# Maximum gap near the Fermi level and outward shift of the neighbours across silicon vacancies

Using r2SCAN as implemented in the unnamed code, we obtain the maximum gap near the Fermi level and outward shift of the neighbours of 9 silicon vacancies, shown in the table.

| crystal | crystal structure | defect | max. gap near the Fermi level (eV) | mean outward shift of neighbours (Å) |
|---|---|---|---|---|
| SiGe | zinc blende | Si vacancy, cell of 53 atoms | 0.2 | −0.124 |
| Si9Ge | Cm | Si vacancy (site 2 of 9), cell of 29 atoms | 0.2 | −0.119 |
| SiC | P6_3mc | Si vacancy (site 2 of 3), cell of 47 atoms | 0.7 | 0.266 |
| InCuSiSe4 | I-4 | Si vacancy, cell of 34 atoms | 1.1 | −0.486 |
| SnSiO4 | C222_1 | Si vacancy, cell of 23 atoms | 1.2 | −0.293 |
| Ge2SiN4 | Cc | Si vacancy, cell of 27 atoms | 1.5 | 0.147 |
| Si2GeN4 | Imma | Si vacancy (4-fold site), cell of 55 atoms | 1.7 | 0.234 |
| Si3GeO8 | C2 | Si vacancy (site 2 of 2), cell of 23 atoms | 2.9 | −0.221 |
| YScSi2O7 | C2 | Si vacancy, cell of 32 atoms | 3.4 | 0.220 |

With 0.266 Å, the Si vacancy in SiC tops the table in outward shift of the neighbours, and the Si vacancy in InCuSiSe4 comes last with −0.486 Å. The outward shift of the neighbours and the maximum gap near the Fermi level show no clear relation in this table.